# Effective electron mass and minimum optical phonon frequency of crystals that contain silicon

In this exercise we look at 9 crystals that contain silicon. Their effective electron mass and minimum optical phonon frequency were calculated with PBE, using VASP 6.6.1, and are listed in the table.

```
crystal,structure,electron mass (mₑ),min. optical phonon at Γ (cm⁻¹)
TiPtSi,half-Heusler,0.532,247.48
SiCO4,I-4,0.564,220.49
CrSi2,P6_422,0.846,203.29
YTaSi2O8,I-4m2,2.041,125.17
Al2Ga2SiO8,C2/m,0.369,106.56
YInSi2O7,C2,0.473,104.53
Si2P2O,Cmc2_1,0.470,101.61
Si5Sn3,P-43m,0.169,69.59
CdSiAs2,I-42d,0.038,45.51
```

A larger effective electron mass mostly goes with a higher minimum optical phonon frequency in this table. The tendency does not hold for YTaSi2O8 and TiPtSi: YTaSi2O8 has the larger effective electron mass, 2.041 mₑ against 0.532 mₑ, but a lower minimum optical phonon frequency, 125.17 cm⁻¹ against 247.48 cm⁻¹. For the effective electron mass, the extremes are YTaSi2O8 at 2.041 mₑ and CdSiAs2 at 0.038 mₑ.